Crystals that contain magnesium: elastic constant C13, shear modulus, elastic constant C33 and bulk modulus

The table lists elastic constant C13, shear modulus, elastic constant C33 and bulk modulus for 9 crystals that contain magnesium. All values were calculated with MACE-MPA-0 in MACE.

\begin{tabular}{lrrrrr}
\hline
crystal & structure & C13 (GPa) & shear modulus (GPa) & C33 (GPa) & bulk modulus (GPa) \\
\hline
MgHfN2 & P3m1 & 70.88 & 67.3 & 326.9 & 168.22 \\
MgZr2ZnO6 & R3 & 82.69 & 66.7 & 200.2 & 138.76 \\
MgF2 & rutile & 53.42 & 51.8 & 186.0 & 86.63 \\
Mg2Cd4Se3S3 & P-3m1 & 42.94 & 27.9 & 104.0 & 63.33 \\
Mg3Te2S & P-3m1 & 30.78 & 27.6 & 93.2 & 50.18 \\
Mg4TeSe3 & R3m & 30.91 & 16.7 & 81.4 & 46.39 \\
Mg4TeSe2S & P3m1 & 32.06 & 15.8 & 69.1 & 45.77 \\
MgHg4S5 & I-4m2 & 43.58 & 15.6 & 58.8 & 49.09 \\
Mg2HgSeS2 & P3m1 & 34.84 & 14.4 & 78.1 & 49.43 \\
\hline
\end{tabular}

The highest shear modulus in the table belongs to MgHfN2. The lowest belongs to Mg2HgSeS2. Crystals with a higher elastic constant C33 mostly have a higher shear modulus as well.

Mg2HgSeS2 and Mg4TeSe2S are one exception. The elastic constant C33 of Mg2HgSeS2 is higher (78.1 GPa against 69.1 GPa). But its shear modulus is lower (14.4 GPa against 15.8 GPa). Group the crystals. 5 of them contain sulfur, with a mean shear modulus of 20.3 GPa. The others give a mean of 50.6 GPa.